### Electron affinity and ionisation energy computed for films with (11-20) faces that contain nitrogen

I calculated the electron affinity and ionisation energy of 7 films with (11-20) faces that contain nitrogen with PBE+D4, using CP2K 2026.2, and the values are collected in the table below. Before these calculations I had relaxed the crystal structures with PBEsol.

| crystal | crystal structure | film | electron affinity (eV) | ionisation energy (eV) |
|---|---|---|---|---|
| GaAlN2(11-20) | P3m1 | 6.3 Å | 3.54 | 5.8 |
| GaAl3N4(11-20) | P3m1 | 4.7 Å | 3.58 | 5.4 |
| In2AsN(11-20) | P3m1 | 3.9 Å | 3.68 | 5.1 |
| InAlN2(11-20) | P3m1 | 8.3 Å | 4.24 | 5.3 |
| Ga2PN(11-20) | R3m | 7.0 Å | 4.25 | 5.3 |
| AlGaPN(11-20) | P3m1 | 5.3 Å | 4.40 | 5.5 |
| GaInN2(11-20) | P3m1 | 6.7 Å | 4.51 | 5.4 |

There is no pattern I can make out linking electron affinity to ionisation energy for these crystals. I averaged the ionisation energy separately: 5.3 eV for the 3 crystals that contain indium, and 5.5 eV for the rest. The ionisation energy ranges from 5.1 eV for In2AsN(11-20) up to 5.8 eV for GaAlN2(11-20).